Band gap and mean nearest-neighbour distance across a set of crystals of space group Pmm2 that contain arsenic

For 11 crystals of space group Pmm2 that contain arsenic, the table gives band gap and mean nearest-neighbour distance as calculated with LDA in VASP. Only the formula is needed for the mean atomic mass, so this column is not a calculated result. These calculations say nothing about whether each crystal can be made, and a few exist only on paper.

```
crystal,mean atomic mass (u),band gap (eV),mean nearest-neighbour distance (Å)
In6Sb2As3P,99.02,0.00,2.6466
Ga4AsP3,55.84,1.21,2.3463
Ga2In2SbAs3,89.45,0.00,2.5220
Ga4Sb3As,89.89,0.00,2.5325
In4As3N,87.26,0.00,2.3823
TaNb3Bi2As2,128.43,0.00,2.6815
Ge2SnAs,84.72,0.00,2.7463
Ru2AsO,73.27,0.00,2.2901
AlGaAsN,46.41,0.00,2.0758
Al2In2AsP3,56.43,1.26,2.4185
AlGaIn2Sb2As2,89.96,0.00,2.5576
```

At the top of the range, Ge2SnAs reaches a mean nearest-neighbour distance of 2.7463 Å. At the bottom stands AlGaAsN with 2.0758 Å. On the whole, the crystals with a larger mean nearest-neighbour distance are also those with a higher mean atomic mass, with some exceptions. Ge2SnAs runs against this: its mean nearest-neighbour distance is larger than that of Ga4Sb3As (2.7463 Å against 2.5325 Å), yet its mean atomic mass, 84.72 u, is lower than the 89.89 u of Ga4Sb3As.